### Table of crystals that contain germanium with transverse speed of sound and Young's modulus

Here we collect transverse speed of sound and Young's modulus of 10 crystals that contain germanium, each value calculated with PET-OMAD-S+D3(BJ) using UPET.

```
crystal     structure  transverse speed of sound (km/s)  Young's modulus (GPa)
GeSn5C6          P31m                             3.616                 221.44
GeO2           rutile                             4.522                 323.73
SiGe5N8          R-3m                             5.531                 461.94
TiSiGeN4           Pm                             3.501                 130.73
In4GeP2Te       I-42m                             2.012                  58.03
Ge3C5              Cm                             5.160                 366.09
Hf3Ge3N8         R-3m                             3.733                 316.81
Ti2Pt2SiGe      P-4m2                             2.611                 179.84
ZnGeN2           R-3m                             3.968                 298.28
Hf3Ge3N8          P-6                             2.192                  95.24
```

For the transverse speed of sound, SiGe5N8 leads the table with 5.531 km/s, and In4GeP2Te comes last with 2.012 km/s. The table shows the transverse speed of sound mostly following the Young's modulus: higher Young's modulus, higher transverse speed of sound. Not every pair follows the pattern. For Hf3Ge3N8 (R-3m) and ZnGeN2, the Young's moduli are 316.81 GPa and 298.28 GPa, so Hf3Ge3N8 (R-3m) has the higher Young's modulus, yet the transverse speeds of sound are 3.733 km/s and 3.968 km/s, and the transverse speed of sound of Hf3Ge3N8 (R-3m) is the lower one.